Results for films with (010) faces that contain nitrogen: band gap and surface energy

The table below lists the band gap and surface energy of 7 films with (010) faces that contain nitrogen. All values were calculated with r2SCAN+rVV10 in the unnamed code.

| crystal | crystal structure | film | band gap (eV) | surface energy (J/m²) |
|---|---|---|---|---|
| AlGa3PN3(010) | Cm | 8.3 Å | 1.608 | 1.08 |
| ZrHfTiN3(010) | Imm2 | 4.5 Å | 0.000 | 1.84 |
| KCSN(010) | Pbcm | 9.9 Å | 4.681 | 0.30 |
| YSc2In2N5(010) | Imm2 | 6.9 Å | 1.208 | 1.29 |
| ScAlN2(010) | Pna2_1 | 6.8 Å | 2.886 | 2.07 |
| SiGeN2O(010) | Cm | 9.0 Å | 2.446 | 2.20 |
| Si2N2O(010) | Cmc2_1 | 11.0 Å | 3.665 | 2.42 |

The band gap ranges from 0.000 eV for ZrHfTiN3(010) to 4.681 eV for KCSN(010). The values in the table do not show any clear tendency linking the surface energy with the band gap.